# Computed volume per atom and formation energy for a set of crystals with the half-Heusler structure that contain nitrogen

For 6 crystals with the half-Heusler structure that contain nitrogen, the volume per atom and formation energy were calculated with PET-OMat-S, using UPET 0.3.1. The results are gathered in the table below. We should keep in mind that the mean atomic mass is taken from the formula. It is not a calculated result.

| crystal | volume per atom (Å³) | mean atomic mass (u) | formation energy (eV/atom) |
|---|---|---|---|
| LiZnN | 9.958 | 28.8 | −0.32 |
| LiMgN | 10.461 | 15.1 | −0.69 |
| MgCuN | 11.347 | 34.0 | −0.02 |
| LiCdN | 13.061 | 44.5 | 0.00 |
| MgAuN | 14.499 | 78.4 | 0.33 |
| MgAgN | 14.030 | 48.7 | 0.21 |

There is a tendency in the table for the volume per atom to be larger where the formation energy is higher. The tendency is not without exceptions. Compare LiZnN with LiMgN: the formation energy of LiZnN, −0.32 eV/atom, is higher than the −0.69 eV/atom of LiMgN, and yet the volume per atom of LiZnN, 9.958 Å³, is smaller than that of LiMgN, 10.461 Å³. A clear trend appears in MgCuN 11.347 Å³, MgAgN 14.030 Å³, MgAuN 14.499 Å³, where only one element changes down a group: the volume per atom increases from each crystal to the next.